Band gaps for crystals that contain lead

The following values are calculated, not measured: band gaps for 9 crystals that contain lead, obtained with HSE06 in VASP. The geometries used here come from an earlier relaxation with PBEsol. The mean atomic mass is not a result of the calculations. It follows directly from the formula.

<table>
<tr><th>crystal</th><th>structure</th><th>mean atomic mass (u)</th><th>band gap (eV)</th></tr>
<tr><td>Pb2PH</td><td>P3m1</td><td>111.60</td><td>0.00</td></tr>
<tr><td>Hf2TiPb3O9</td><td>P3m1</td><td>78.03</td><td>4.07</td></tr>
<tr><td>SnPb4S5</td><td>I4/mmm</td><td>110.78</td><td>0.37</td></tr>
<tr><td>SiGeSnPbO8</td><td>Pmmm</td><td>46.22</td><td>1.75</td></tr>
<tr><td>SnPbSb2Cl2O4</td><td>Amm2</td><td>70.43</td><td>2.54</td></tr>
<tr><td>Cs2SnPbCl6</td><td>P4/mmm</td><td>80.44</td><td>1.77</td></tr>
<tr><td>MoPbO4</td><td>I4_1/a</td><td>61.19</td><td>3.62</td></tr>
<tr><td>Hg4PbTe4Se</td><td>R3m</td><td>159.89</td><td>0.21</td></tr>
<tr><td>CaHfSnPbO6</td><td>F-43m</td><td>64.05</td><td>4.85</td></tr>
</table>

There is a general tendency for the band gap to be smaller in crystals whose mean atomic mass is higher, with some departures. One departure from the trend: Hf2TiPb3O9 has a higher mean atomic mass than SiGeSnPbO8 (78.03 u versus 46.22 u), while its band gap is larger (4.07 eV versus 1.75 eV). Of the crystals listed, 5 contain oxygen. Their mean band gap is 3.37 eV, while the others have a mean of 0.59 eV.